# Crystals of space group R-3m that contain chlorine, lattice parameter c, elastic constant C12 and band gap

Here you find 6 crystals of space group R-3m that contain chlorine, each with its lattice parameter c, elastic constant C12 and band gap. These numbers come from LDA calculations run in the unnamed plane-wave code. With LDA, calculated band gaps tend to come out smaller than measured ones.

\begin{tabular}{lrrr}
\hline
crystal & c (Å) & C12 (GPa) & band gap (eV) \\
\hline
Na2BrCl & 19.50 & 16.84 & 4.16 \\
MgCl2 & 17.10 & 19.99 & 5.37 \\
Li2BrCl & 17.79 & 21.10 & 5.09 \\
Ag2BrCl & 18.79 & 57.52 & 0.44 \\
Cu2BrCl & 17.37 & 72.36 & 0.20 \\
Au2BrCl & 17.57 & 90.53 & 0.00 \\
\hline
\end{tabular}

The highest elastic constant C12 in the table belongs to Au2BrCl, with 90.53 GPa, and the lowest to Na2BrCl, with 16.84 GPa. Crystals with a larger band gap mostly have a lower elastic constant C12. This does not hold for MgCl2 and Na2BrCl. The band gap of MgCl2 is larger (5.37 eV against 4.16 eV), but its elastic constant C12 of 19.99 GPa is higher than the 16.84 GPa of Na2BrCl. Going down the group in the series Cu2BrCl 72.36 GPa, Ag2BrCl 57.52 GPa, Au2BrCl 90.53 GPa, the elastic constant C12 does not change in one direction only.